Computed minimum direct gaps for crystals of three elements

We calculated the minimum direct gaps of 7 crystals of three elements. The calculations used PBE and were run in VASP. Relaxation of the structures was done earlier, with LDA. The mean atomic mass is not a result of the calculations. It follows from the formula.

```
crystal  structure  minimum direct gap (eV)  mean atomic mass (u)
MgGeO3         R-3                     4.41                 28.99
KGe3P3      Pmc2_1                     1.43                 49.99
Ca2FeI6      Fm-3m                     0.61                 99.71
Zn2GeS4      I-42m                     2.52                 47.38
SnSiO4        Cmmm                     2.49                 35.13
MnCr2O4     I4_1md                     1.26                 31.85
MgZnF4        Cmmm                     5.14                 27.61
```

As a tendency, the minimum direct gap is smaller in crystals whose mean atomic mass is higher. An exception to the trend: Zn2GeS4 has a higher mean atomic mass than MnCr2O4 (47.38 u against 31.85 u), but a larger minimum direct gap (2.52 eV against 1.26 eV). The minimum direct gap ranges from 0.61 eV for Ca2FeI6 to 5.14 eV for MgZnF4.